Table of effective electron mass, band gap and effective hole mass for crystals that contain fluorine

For 11 crystals that contain fluorine we calculated effective electron mass, band gap and effective hole mass with r2SCAN, using GPAW, and collected the results in the table. The mean atomic mass is fixed by the chemical formula rather than computed.

```
crystal,structure,electron mass (mₑ),band gap (eV),hole mass (mₑ),mean atomic mass (u)
CsKAl2F8,P-4m2,0.568,7.546,4.6,31.50
KAlF4,I-4m2,0.579,7.539,3.6,23.68
CsHF2,I4/mcm,0.513,7.317,2.8,42.98
ZnBe2F6,C222,0.762,6.646,3.9,21.93
Rb2KInF6,Fm-3m,0.554,6.242,2.2,43.88
KGaF4,I-4m2,0.659,6.156,3.7,30.80
Na4Br3F,Pm-3m,0.382,5.122,1.5,43.83
PbF2,P4_12_12,0.684,4.674,2.8,81.73
BaCdAsF,P4/nmm,0.255,1.323,0.4,85.92
HgHF,half-Heusler,0.260,1.166,0.9,73.53
InF,rock salt,0.187,1.074,0.3,66.91
```

The largest band gap in the table belongs to CsKAl2F8, at 7.546 eV. At the other end is InF, with 1.074 eV. In most pairs, the crystal with the larger band gap also has the larger effective hole mass. An exception appears with CsHF2 (band gap 7.317 eV, effective hole mass 2.8 mₑ) and KGaF4 (band gap 6.156 eV, effective hole mass 3.7 mₑ): the crystal with the larger band gap, CsHF2, has the smaller effective hole mass. Averaged over the 4 crystals that contain potassium, the band gap is 6.871 eV, against 3.903 eV for the rest. Calculations like these leave open whether every crystal can be made, and a few of them exist only on paper.